I ran PBE calculations in VASP for 13 point defects in crystals that contain zirconium, and the table collects the resulting density of states near the Fermi level, change in volume per atom and distance to the site's neighbours.

\begin{tabular}{lrrrrr}
\hline
crystal & crystal structure & defect & DOS within 0.4 eV of the Fermi level (states/eV per atom) & change in volume (\%) & mean distance to neighbours (Å) \\
\hline
ZrNi5 & F-43m & Mo-doped, cell of 24 atoms & 1.08 & -1.88 & 2.7392 \\
Zr10Al3Sb3 & P-62m & Ge-doped, cell of 32 atoms & 0.66 & -0.40 & 3.0367 \\
Zr2TiPtSi4 & Pm & 25\% Nb & 0.53 & -1.22 & 3.0327 \\
SrZrIn6 & P4/mmm & 4.17\% Al & 0.50 & -0.97 & 3.2524 \\
ZrTi2N3 & Immm & Bi-doped, cell of 30 atoms & 0.40 & 4.63 & 2.3664 \\
Zr2HfTiN4 & Pmm2 & 25\% Bi & 0.40 & 5.37 & 2.4025 \\
ZrHfTiN3 & I4mm & 6.67\% O & 0.38 & 0.21 & 2.3352 \\
Zr2AlN & P6\_3/mmc & B-doped, cell of 32 atoms & 0.38 & 1.41 & 2.3195 \\
ZrTiN2 & R-3m & 25\% Hf & 0.37 & 2.49 & 2.2316 \\
ZrAs & P6\_3/mmc & 6.25\% P & 0.35 & -0.64 & 2.5788 \\
ZrTa4C5 & R-3m & 25\% W & 0.34 & -1.33 & 2.2108 \\
ZrTa2WC4 & Cmmm & Nb-doped, cell of 32 atoms & 0.32 & 0.48 & 2.2279 \\
ZrHf6N7 & C2/m & 7.14\% C & 0.29 & 0.54 & 2.2594 \\
\hline
\end{tabular}

Crystals with a larger distance to the site's neighbours mostly turn out to have a higher density of states near the Fermi level as well. The tendency does not hold for SrZrIn6 with 4.17% Al compared with Mo-doped ZrNi5. Although the distance to the site's neighbours of SrZrIn6 with 4.17% Al is larger (3.2524 Å against 2.7392 Å), its density of states near the Fermi level, 0.50 states/eV per atom, is lower than the 1.08 states/eV per atom of Mo-doped ZrNi5. SrZrIn6 with 4.17% Al has the largest distance to the site's neighbours here (3.2524 Å), while ZrTa4C5 with 25% W sits at the other end with 2.2108 Å. The 6 crystals that contain nitrogen average 2.3191 Å in distance to the site's neighbours. The remaining ones average 2.7255 Å.